# Table of work function, density of states near the Fermi level and mean nearest-neighbour distance for films with (010) faces

The following table covers 7 films with (010) faces. The work function, density of states near the Fermi level and mean nearest-neighbour distance given there were calculated in VASP with PBE.

\begin{tabular}{lrrrrr}
\hline
crystal & crystal structure & film & work function (eV) & DOS within 0.2 eV of the Fermi level (states/eV per atom) & mean nearest-neighbour distance (Å) \\
\hline
HfTi3N4(010) & C2/m & 6.1 Å & 3.256 & 0.511 & 2.02 \\
PdSn(010) & Pnma & 6.0 Å & 4.241 & 0.540 & 2.68 \\
NbMnP(010) & Pnma & 7.2 Å & 4.292 & 0.919 & 2.39 \\
AlNiCu(010) & Imm2 & 6.6 Å & 4.355 & 0.542 & 2.46 \\
Ta3CN2(010) & Ama2 & 4.5 Å & 4.566 & 0.905 & 2.01 \\
TaW(010) & – & 9 Å, Ta at the surface & 4.766 & 0.813 & 2.74 \\
Pd3Pt2(010) & Immm & 7.9 Å & 5.261 & 2.035 & 2.74 \\
\hline
\end{tabular}

Crystals with a higher density of states near the Fermi level tend, on the whole, to have a larger work function as well. For NbMnP(010) and TaW(010) the tendency is reversed. The density of states near the Fermi level is 0.919 states/eV per atom for NbMnP(010) and 0.813 states/eV per atom for TaW(010), while the work function is 4.292 eV and 4.766 eV, so that the work function of NbMnP(010) is smaller despite its higher density of states near the Fermi level. In the table, Pd3Pt2(010) has the highest density of states near the Fermi level and HfTi3N4(010) the lowest density of states near the Fermi level, with values of 2.035 states/eV per atom and 0.511 states/eV per atom respectively.